The values in the following table are the mean nearest-neighbour distance and density of 12 crystals of three elements. I obtained them from PET-OMat-S+D3(BJ) calculations carried out in UPET 0.3.1. Unlike the other columns, the mean atomic mass comes from the formula and not from any calculation.

```
crystal   structure  mean nearest-neighbour distance (Å)  mean atomic mass (u)  density (g/cm³)
AlB3P4        P-6m2                               1.9787                 22.91              2.1
Li3PO4         Pnma                               1.6856                 14.47              2.5
MgGa2Se4       R-3m                               2.4224                 68.52              4.7
KLaO2          R-3m                               2.5535                 52.50              4.7
NaNbN2         R-3m                               2.2085                 35.98              5.0
ZrHfS4       P2_1/m                               2.5431                 66.33              5.1
Zn3CdSe4       Pmm2                               2.4768                 78.05              5.4
AlIn2N3      Cmc2_1                               1.9845                 49.77              6.0
NbInO4         P2/c                               1.9762                 45.29              6.1
HfTi3O8       I-42m                               1.9029                 37.51              6.1
Hf3SeS5        P3m1                               2.5518                 86.08              6.5
GaAgO2         R-3m                               2.0331                 52.40              7.1
```

A larger mean nearest-neighbour distance mostly goes with a higher mean atomic mass in this table. KLaO2 has a larger mean nearest-neighbour distance than Zn3CdSe4 (2.5535 Å against 2.4768 Å), yet its mean atomic mass is lower: 52.50 u against 78.05 u.